# Calculated density of states near the Fermi level and defect formation energy of hydrogen interstitials

For this exercise we took 9 hydrogen interstitials and calculated their density of states near the Fermi level and defect formation energy with PBEsol, using VASP 6.6.1. The results are in the table.

\begin{tabular}{lrrrr}
\hline
crystal & crystal structure & defect & DOS within 0.4 eV of the Fermi level (states/eV per atom) & defect formation energy (eV) \\
\hline
HfWO5 & Pm & H interstitial, −1\% biaxial strain in the (001) plane, cell of 29 atoms & 0.044 & -1.50 \\
VC & rock salt & H interstitial, cell of 33 atoms & 0.500 & 1.48 \\
Al12W & Im-3 & H interstitial, cell of 27 atoms & 0.287 & 0.22 \\
Al3Rh & Cu3Au type & H interstitial, cell of 33 atoms & 0.328 & 0.97 \\
TiH & rock salt & H interstitial, cell of 55 atoms & 0.817 & -0.49 \\
TiAl2 & Pmmn & H interstitial, cell of 25 atoms & 0.683 & -0.71 \\
ZrHfCN & R3m & H interstitial, cell of 29 atoms & 0.230 & 1.16 \\
ThCr2Si2 & I4/mmm & H interstitial, cell of 26 atoms & 0.833 & 0.08 \\
K & fcc & H interstitial, cell of 28 atoms & 0.720 & -0.03 \\
\hline
\end{tabular}

We looked for a trend between the defect formation energy and the density of states near the Fermi level and did not find one in this table. Of all the crystals, the H interstitial in VC had the highest defect formation energy (1.48 eV), while the H interstitial in HfWO5 had the lowest (-1.50 eV).

In these calculations the defects carried no charge, and the energies assumed that atoms were exchanged with the pure elements.